PBE calculations in VASP give the density and volume per atom shown below for 12 crystals of space group P4/mmm.

| crystal | density (g/cm³) | volume per atom (Å³) |
|---|---|---|
| Nb3GeO8 | 6.213 | 10.7 |
| Hf3TiC4 | 10.896 | 12.0 |
| LiAlSn2O6 | 4.747 | 12.8 |
| CoPd3N | 9.971 | 13.1 |
| Ti6AlInN2 | 5.251 | 14.5 |
| YTaPb2O6 | 8.629 | 15.0 |
| CdSnO2 | 7.198 | 15.2 |
| Ti2ZnPd | 7.042 | 15.8 |
| Zr2TaAlW4 | 13.245 | 17.6 |
| Y2Ga8Cu | 6.369 | 18.9 |
| InPd2Sb | 9.816 | 19.0 |
| Rb2Sn2H5Br | 3.587 | 22.8 |

Of all entries, Zr2TaAlW4 has the highest density, at 13.245 g/cm³, and Rb2Sn2H5Br the lowest, at 3.587 g/cm³. In this set, the density does not follow the volume per atom in any clear way. The density in g/cm³ is the mean atomic mass in u, divided by the volume per atom in Å³, times 1.6605. The 3 crystals that contain tin have a mean density of 5.177 g/cm³, the others one of 8.604 g/cm³.